# Computed values of electron affinity and minimum direct gap for films that contain selenium

The following values of electron affinity and minimum direct gap were obtained from PBE+D3(BJ) calculations in Quantum ESPRESSO 7.5 for 7 films that contain selenium. The structures entering these calculations were taken from an earlier relaxation with PBE.

```
crystal          crystal structure                     film  electron affinity (eV)  minimum direct gap (eV)
Bi2SeO2(101)                I4/mmm                    7.5 Å                   3.017                     1.89
Mg3Te2Se(10-10)                  –  12 Å, Se at the surface                   3.467                     2.43
Zn2TeSe(11-20)                P3m1                    6.3 Å                   3.592                     2.05
Zn3TeSe2(10-10)                  –  10 Å, Te at the surface                   3.838                     1.09
ZnSe(10-10)                      –  10 Å, Se at the surface                   4.056                     1.65
Zn3Se2O(10-10)                   –   10 Å, O at the surface                   4.564                     0.92
Hg3TeSeS(11-20)               P3m1                    8.9 Å                   4.613                     0.66
```

The minimum direct gap ranges from 0.66 eV for Hg3TeSeS(11-20) to 2.43 eV for Mg3Te2Se(10-10). Crystals with a larger electron affinity tend to have a smaller minimum direct gap. An exception is found in Mg3Te2Se(10-10) and Bi2SeO2(101): although the electron affinity of Mg3Te2Se(10-10) is larger (3.467 eV against 3.017 eV), its minimum direct gap is larger than that of Bi2SeO2(101) (2.43 eV against 1.89 eV).